Ionisation energy, band gap and mean nearest-neighbour distance in a set of films that contain silicon

Listed here are 13 films that contain silicon with their ionisation energy, band gap and mean nearest-neighbour distance, calculated at the PBEsol level using the unnamed plane-wave code.

```
crystal,crystal structure,film,ionisation energy (eV),band gap (eV),mean nearest-neighbour distance (Å)
Si7Se2O12(0001),–,"13 Å, Se at the surface",6.47,2.42,1.662
SiGeSnN4(010),P2_1/m,7.8 Å,5.74,0.29,1.778
SiC(100),C2/m,14.9 Å,4.10,0.30,1.722
ZrSiO4(001),I4_1/a,5.2 Å,7.40,4.16,1.731
Si7C(010),Cm,3.6 Å,5.11,0.69,2.040
Sr3SiO(001),Pnma,10.6 Å,1.88,0.16,2.611
ZrSiC2(10-10),P6_3mc,14.3 Å,3.24,0.24,1.941
SiC2(11-20),P3m1,5.9 Å,5.13,0.37,1.618
Lu2Si2O7(110),C2/m,10.6 Å,6.63,4.10,1.728
TiWSi2Ge2(110),F222,4.1 Å,4.35,0.00,2.469
Rb2SiI5Br(100),I4mm,3.9 Å,5.54,1.05,2.817
Si4GeC(11-20),P3m1,3.6 Å,4.98,0.58,2.048
Cd2SiSnP4(100),I-4,8.6 Å,5.06,0.88,2.352
```

At 7.40 eV, the ionisation energy of ZrSiO4(001) is the highest in the set. The lowest ionisation energy belongs to Sr3SiO(001), with 1.88 eV. A higher ionisation energy usually goes together with a larger band gap in this table. SiGeSnN4(010) does not fit this tendency: its ionisation energy is higher than that of Cd2SiSnP4(100) (5.74 eV against 5.06 eV), yet its band gap is smaller (0.29 eV against 0.88 eV).